### Crystals that contain cobalt: net spin moment per atom and density of states near the Fermi level

Here we look at 10 crystals that contain cobalt. Their net spin moment per atom and density of states near the Fermi level were calculated with r2SCAN+rVV10, using VASP, and are given in the table. The structures we used were relaxed beforehand with a different method, PBEsol.

```
crystal     structure  net moment per atom (μB)  DOS within 0.2 eV of the Fermi level (states/eV per atom)
Co2NiCu        I4/mmm                     1.063                                                        0.9
FeCo3Ni3Pd      P-4m2                     1.337                                                        0.9
CoCu2Ag          Pmm2                     0.419                                                        0.9
AlCo2Pt          Pmmm                     0.796                                                        0.8
MnFe2Co2         Immm                     2.391                                                        0.7
Fe2CoPt5       P4/mmm                     1.334                                                        0.5
TaCoW2          F-43m                     0.450                                                        0.4
FeCo        CsCl type                     2.384                                                        0.4
CoGe        CsCl type                     0.461                                                        0.2
Fe5Co3          Im-3m                     2.362                                                        0.2
```

We looked for a link between the net spin moment per atom and the density of states near the Fermi level, but in this table there is no clear one. Although MnFe2Co2 and FeCo are very close in net spin moment per atom, at 2.391 μB and 2.384 μB, their densities of states near the Fermi level of 0.7 states/eV per atom and 0.4 states/eV per atom are far apart.